Calculated mean nearest-neighbour distance and maximum atomic spin moment of crystals that contain cobalt

Runs with rVV10 in VASP give the mean nearest-neighbour distance and maximum atomic spin moment of 11 crystals that contain cobalt shown below. The calculations do not produce the mean atomic mass. The formula determines it.

| crystal | mean atomic mass (u) | mean nearest-neighbour distance (Å) | max. spin moment of an atom (μB) |
|---|---|---|---|
| MnCoNiSn (F-43m) | 72.82 | 2.63 | 3.4 |
| MnCoNiGe (F-43m) | 61.30 | 2.52 | 3.3 |
| MnCoNiSi (F-43m) | 50.16 | 2.46 | 3.1 |
| CoCl2 (CdI2 type) | 43.28 | 2.45 | 2.5 |
| TiCoCl6 (R3) | 39.94 | 2.38 | 2.4 |
| FeCo2 (P-3m1) | 57.90 | 2.49 | 2.4 |
| ZnCoSe2 (P-4m2) | 70.56 | 2.50 | 1.9 |
| ZnCoTe2 (P-4m2) | 94.88 | 2.67 | 1.8 |
| CoCu2Au (F-43m) | 95.75 | 2.61 | 1.6 |
| CoNi2PtB2 (Fmm2) | 65.50 | 2.18 | 0.9 |
| Al4CoNi3 (P4/mmm) | 42.87 | 2.50 | 0.7 |

Sorting by mean nearest-neighbour distance roughly sorts by mean atomic mass too: the larger the mean nearest-neighbour distance, the higher the mean atomic mass, on the whole. Compare Al4CoNi3 with CoNi2PtB2: the mean nearest-neighbour distance of Al4CoNi3 is larger at 2.50 Å (against 2.18 Å), but its mean atomic mass of 42.87 u is lower than the 65.50 u of CoNi2PtB2. The mean nearest-neighbour distance climbs through the series MnCoNiSi 2.46 Å, MnCoNiGe 2.52 Å, MnCoNiSn 2.63 Å, one group step at a time. The mean nearest-neighbour distance is largest for ZnCoTe2, at 2.67 Å, and smallest for CoNi2PtB2, at 2.18 Å.